Listed: mean nearest-neighbour distance and formation energy of 6 crystals of space group Cmmm, computed with SevenNet-l3i5 in SevenNet.

| crystal | mean nearest-neighbour distance (Å) | formation energy (eV/atom) |
|---|---|---|
| ZnCd3F8 | 2.1471 | -2.25 |
| LuNbO4 | 2.0399 | -3.02 |
| CuIr | 2.6206 | 0.19 |
| Sc3GaN4 | 2.2260 | -1.46 |
| NbBiN2Cl2 | 2.2614 | -0.42 |
| NbSbO4 | 2.0570 | -1.88 |

A tendency is seen: as the formation energy rises, the mean nearest-neighbour distance mostly rises with it. Against this trend, the mean nearest-neighbour distance of NbSbO4 (2.0570 Å) is smaller than that of ZnCd3F8 (2.1471 Å), even though the formation energy of NbSbO4 (-1.88 eV/atom) is higher than that of ZnCd3F8 (-2.25 eV/atom).